**Density of states near the Fermi level, degree of spin polarisation near the Fermi level and net spin moment per atom of crystals of space group P3m1**

The table summarizes the density of states near the Fermi level, degree of spin polarisation near the Fermi level and net spin moment per atom computed for 7 crystals of space group P3m1, using the PBE method as implemented in CP2K 2026.2. The mean atomic mass is not a calculated result but follows directly from the chemical formula.

```
crystal      DOS within 0.2 eV of the Fermi level (states/eV per atom)  degree of spin polarisation (%)  mean atomic mass (u)  net moment per atom (μB)
LaLu2TiO6                                                         0.19                            99.99                  63.3                       0.1
MnZnTeO                                                           0.08                            48.34                  66.0                       1.3
MnHgS2                                                            0.02                            41.87                  79.9                       1.2
Cu2BrN                                                            0.79                            40.30                  55.3                       0.2
Ti5TaC4                                                           0.52                            17.84                  46.8                       0.1
Mn2Cd2Te3Se                                                       0.25                             8.03                  99.6                       1.2
TaCrN2                                                            0.47                             2.88                  65.2                       0.4
```

A higher density of states near the Fermi level is generally accompanied by a lower mean atomic mass, although the trend is not strict. One counterexample is found in Mn2Cd2Te3Se, whose density of states near the Fermi level is higher than that of MnZnTeO (0.25 states/eV per atom against 0.08 states/eV per atom) while its mean atomic mass is higher (99.6 u against 66.0 u). The densities of states near the Fermi level range from 0.02 states/eV per atom for MnHgS2 to 0.79 states/eV per atom for Cu2BrN.